# Computed Debye temperature and formation energy across crystals that contain tungsten

We ran LDA calculations in the unnamed plane-wave code for 9 crystals that contain tungsten, and the table shows the resulting Debye temperature and formation energy.

| crystal | structure | elastic Debye temperature (K) | formation energy (eV/atom) |
|---|---|---|---|
| W2MoSn6 | C222 | 330 | 0.31 |
| WMo2Sn6 | C222 | 346 | 0.20 |
| WMo | CsCl type | 412 | -0.01 |
| WMo | Cmme | 413 | 0.00 |
| WGe2 | I4/mmm | 468 | -0.03 |
| WSiGe | Cmme | 541 | -0.22 |
| WSiGe | Cmmm | 543 | -0.21 |
| Ta2WN3 | R32 | 579 | -1.21 |
| WSi2 | I4/mmm | 625 | -0.44 |

The formation energy mostly runs against the Debye temperature: when the Debye temperature is higher, the formation energy is usually lower. The trend does not hold for WMo (Cmme) and WMo (CsCl type). WMo (Cmme) has a higher Debye temperature than WMo (CsCl type) (413 K and 412 K). Its formation energy of 0.00 eV/atom is still higher than the -0.01 eV/atom of WMo (CsCl type). The formation energy spans from -1.21 eV/atom for Ta2WN3 up to 0.31 eV/atom for W2MoSn6. Averaged over the 4 crystals that contain molybdenum, the formation energy is 0.12 eV/atom. For the remaining crystals it is -0.42 eV/atom.